All values in this table were calculated with PBE, using CP2K. It covers the mean nearest-neighbour distance and band gap of 8 films that contain sulfur.

```
crystal	crystal structure	film	mean nearest-neighbour distance (Å)	band gap (eV)
Zr3S2O4(100)	–	7 Å, S at the surface	2.149	1.40
SnS(010)	Pnma	4.0 Å	2.581	1.28
Co2SbAsS2(001)	P2_1	17.2 Å	2.310	0.31
Pb3Se2S(001)	Immm	19.6 Å	2.962	0.30
NbPS(001)	Immm	11.9 Å	2.467	0.00
Ta10Si2C3S5(11-20)	–	8 Å, Si at the surface	2.278	0.00
Ta3W3S2O10(100)	–	10 Å, S at the surface	2.045	0.00
NiS(10-10)	NiAs type	6.0 Å	2.316	0.00
```

The band gap and the mean nearest-neighbour distance appeared unrelated for this set.